Calculated mean nearest-neighbour distance, density and formation energy of crystals that contain tellurium

We calculated mean nearest-neighbour distance, density and formation energy for 11 crystals that contain tellurium with LDA. CP2K was used for all runs. The results are listed below.

| crystal | mean nearest-neighbour distance (Å) | density (g/cm³) | formation energy (eV/atom) |
|---|---|---|---|
| Na6TeC (P-6m2) | 2.626 | 2.4 | 0.25 |
| Mg4SnTe2S3 (I4mm) | 2.624 | 4.3 | -0.95 |
| Y2TeSe2 (I-4m2) | 2.755 | 4.8 | -1.49 |
| Ga3Te4 (Fd-3m) | 2.697 | 6.1 | -0.16 |
| Sb4Te4SeS (P2/m) | 2.938 | 6.3 | -0.19 |
| Ge2Sb2Te5 (P-3m1) | 2.959 | 6.6 | -0.09 |
| GaInTe2 (P4/mmm) | 2.987 | 6.9 | -0.26 |
| Mn2TeSe (P4mm) | 2.394 | 6.9 | -0.11 |
| GeBiSb3Te7 (P3m1) | 3.006 | 6.9 | -0.13 |
| Co3Ni3Sn4Te2S2 (Cm) | 2.327 | 8.3 | -0.17 |
| Pb6Te2Se3S (Pm) | 3.000 | 8.7 | -0.47 |

The formation energy ranges from -1.49 eV/atom for Y2TeSe2 to 0.25 eV/atom for Na6TeC. For these crystals, the mean nearest-neighbour distance and the formation energy appear unrelated.